The table lists band gaps for 9 crystals that contain nitrogen, calculated with rSCAN in GPAW 26.7.0. Structures were relaxed beforehand with rev-vdW-DF2. The mean atomic mass requires no calculation, only the formula.

<table>
<tr><th>crystal</th><th>mean atomic mass (u)</th><th>band gap (eV)</th></tr>
<tr><td>B2PN (P-6m2)</td><td>16.7</td><td>0.0</td></tr>
<tr><td>AlB3As2N2 (Pmm2)</td><td>29.7</td><td>0.6</td></tr>
<tr><td>GaB3As2N2 (Pmm2)</td><td>35.0</td><td>0.5</td></tr>
<tr><td>GaB3PN3 (P-6m2)</td><td>21.9</td><td>0.0</td></tr>
<tr><td>Al2PN (P-6m2)</td><td>24.7</td><td>0.8</td></tr>
<tr><td>AlB2N3 (P3m1)</td><td>15.1</td><td>0.0</td></tr>
<tr><td>BN (P-6m2)</td><td>12.4</td><td>4.8</td></tr>
<tr><td>GaBPN (P-6m2)</td><td>31.4</td><td>0.0</td></tr>
<tr><td>AlN (P-6m2)</td><td>20.5</td><td>2.3</td></tr>
</table>

Mean atomic mass and band gap show no clear relation in this table. The 4 crystals that contain phosphorus have a mean band gap of 0.2 eV, the others one of 1.6 eV.